The ionisation energy, band gap and electron affinity shown for the following 6 films that contain cadmium were obtained by calculation, with PBE+D4 as the method and VASP 6.6.1 as the code. The crystal structures had been relaxed with PBEsol before these calculations.

\begin{tabular}{lrrrrr}
\hline
crystal & crystal structure & film & ionisation energy (eV) & band gap (eV) & electron affinity (eV) \\
\hline
MgCdSeS(11-20) & R3m & 4.2 Å & 6.20 & 2.6 & 3.57 \\
Cd2SeS(11-20) & R3m & 6.3 Å & 5.70 & 1.7 & 4.04 \\
CdSe(110) & zinc blende & 12.9 Å & 5.66 & 1.2 & 4.45 \\
MgCdTe2(11-20) & R3m & 6.9 Å & 5.43 & 1.9 & 3.49 \\
K2ZnCdBi2(11-20) & P-6m2 & 9.6 Å & 3.81 & 0.6 & 3.18 \\
CsLaCdN2(100) & Cmc2\_1 & 7.4 Å & 2.48 & 0.3 & 2.18 \\
\hline
\end{tabular}

On the whole, the ionisation energy and the band gap rise together: a higher ionisation energy mostly goes with a larger band gap. The trend does not hold for Cd2SeS(11-20) and MgCdTe2(11-20). Although Cd2SeS(11-20) has a higher ionisation energy (5.70 eV versus 5.43 eV), its band gap is smaller, at 1.7 eV compared with 1.9 eV. Of the crystals listed, 3 contain selenium. Their mean ionisation energy is 5.85 eV, compared with 3.91 eV for the others.